### Calculated band gap, effective electron mass and effective hole mass of crystals of four elements

Below we give the band gap, effective electron mass and effective hole mass for 14 crystals of four elements, as calculated with PBEsol in GPAW 26.7.0 with local orbitals. We relax all crystal structures with r2SCAN before these calculations. The mean atomic mass column reflects the composition only and is not a result of the calculations.

```
crystal     structure  band gap (eV)  electron mass (mₑ)  hole mass (mₑ)  mean atomic mass (u)
AlAgSnTe4         I-4            0.7                0.39            0.21                   109
ZnCd2Te2Se       Imm2            0.5                0.06            0.13                   104
Zn2Cd2Se3S         Pm            0.8                0.08            0.24                    78
LiGa2CuSe4        I-4            0.9                0.12            0.36                    66
Be2SiSnAs4        I-4            0.7                0.29            0.18                    58
ZrHfSn2O8        P2_1            2.4                0.39            1.81                    53
ZrHfSn2O8         P-1            2.4                0.39            1.81                    53
Hf2SiSnO8        Imm2            2.4                0.37            1.77                    53
Be2SiGeAs4        I-4            0.6                0.30            0.19                    52
HfTiGe2O8        C2/m            1.3                0.49            1.71                    42
Zr2SiSnO8        Imm2            2.2                0.44            1.78                    38
Ti2SiSnO8        Imm2            1.4                1.35            1.75                    31
Be2SiGeP4         I-4            0.8                0.33            0.27                    30
Si2SnCO8           C2            3.0                0.64            3.15                    26
```

The effective hole mass ranges from 0.13 mₑ for ZnCd2Te2Se to 3.15 mₑ for Si2SnCO8. A larger band gap mostly goes with a larger effective hole mass in this set. Compared with Be2SiGeAs4, Be2SiSnAs4 has a larger band gap (0.7 eV against 0.6 eV), yet a smaller effective hole mass (0.18 mₑ against 0.19 mₑ), contrary to the trend. For the 7 entries that contain oxygen, the average effective hole mass comes to 1.97 mₑ, while the remaining entries average 0.23 mₑ. The effective hole mass follows no steady direction through Ti2SiSnO8 1.75 mₑ, Zr2SiSnO8 1.78 mₑ, Hf2SiSnO8 1.77 mₑ, although only a single element descends its group.